**A comparison of band gap, ionisation energy and electron affinity across sheets that contain chlorine**

Calculations with r2SCAN+rVV10 in VASP provide the band gap, ionisation energy and electron affinity of 8 sheets that contain chlorine, which are set out in the table below. The calculations start from crystal structures that had already been relaxed with rev-vdW-DF2.

```
crystal           form  band gap (eV)  ionisation energy (eV)  electron affinity (eV)
TiCl3         2 layers          0.327                   5.585                   5.258
VClO          2 layers          0.156                   5.597                   5.441
GeSnPCl       2 layers          1.160                   5.749                   4.589
CrClO         2 layers          1.459                   6.412                   4.953
Ag2ReCl6  single layer          1.435                   6.711                   5.275
Ni2BrCl3  single layer          1.950                   6.930                   4.979
MnCdCl4       2 layers          3.114                   6.977                   3.864
CrCl3         2 layers          2.442                   7.369                   4.926
```

Of all the crystals listed, CrCl3 shows the highest ionisation energy (7.369 eV), while the lowest ionisation energy belongs to TiCl3 (5.585 eV). Looking across the table, the ionisation energy is mostly higher where the band gap is larger, even if this does not hold for every pair of crystals. TiCl3 runs against this tendency: its band gap of 0.327 eV is larger than that of VClO (0.156 eV), yet its ionisation energy, 5.585 eV, is lower than the 5.597 eV found for VClO.